Calculated density and volume per atom for crystals that contain antimony

For 9 crystals that contain antimony, the density and volume per atom given below were calculated with RPBE+D3 using VASP. The mean atomic mass was obtained from the chemical formula rather than from the calculations.

```
crystal	mean atomic mass (u)	density (g/cm³)	volume per atom (Å³)
AlInSbP (R3m)	73.6	4.423	27.643
InAlSb2 (Pmn2_1)	96.3	4.903	32.626
In2SbP (P3m1)	95.6	5.121	30.998
In3SbAsP (Cm)	95.4	5.226	30.299
In6Sb3As2P (P31m)	102.9	5.327	32.081
GaSb (zinc blende)	95.7	5.372	29.596
GaInSb2 (R3m)	107.0	5.421	32.777
InSb (zinc blende)	118.3	5.449	36.051
BiSbTeSe2 (R3m)	123.3	6.742	30.356
```

- Crystals with a higher density mostly have a higher mean atomic mass as well.
- For In3SbAsP and InAlSb2, the density is 5.226 g/cm³ and 4.903 g/cm³, and the mean atomic mass is 95.4 u and 96.3 u. Here the crystal with the higher density has the lower mean atomic mass, against the tendency.
- The heavier atoms of InAlSb2 do not make it denser than In3SbAsP, because they are spread over more space. Its volume per atom, 32.626 Å³, exceeds the 30.299 Å³ of In3SbAsP, and density is mass divided by volume per atom.
- A mean density of 5.024 g/cm³ holds for the 4 crystals that contain phosphorus, against 5.577 g/cm³ for the rest.